## Distance to the site's neighbours and change in volume per atom across point defects in crystals that contain iron

Here we have 8 point defects in crystals that contain iron, and the table gives their distance to the site's neighbours and change in volume per atom as we calculate them with SevenNet-0 in SevenNet 0.13.0.

```
crystal    crystal structure    defect  mean distance to neighbours (Å)  change in volume (%)
ThFe3                   R-3m  11.1% Hf                            3.021                 -1.68
LuFe2            cubic Laves    25% Cu                            2.568                  0.52
FeRh               CsCl type    25% Mn                            2.616                  0.65
Fe2Co3Ni3               P4mm  16.7% Zn                            2.549                  2.39
NbFe2               P6_3/mmc    25% Hf                            2.878                  2.74
BaAl9Fe2              P6/mmm    25% Au                            2.641                  3.00
FeAsS                 P2_1/c    25% Sn                            2.515                  4.02
AlFe3                  Fm-3m    25% Pb                            2.671                  5.90
```

ThFe3 with 11.1% Hf has the largest distance to the site's neighbours in the table, 3.021 Å, and FeAsS with 25% Sn has the smallest, 2.515 Å. If we plot change in volume per atom against distance to the site's neighbours for these crystals, we get no clear pattern.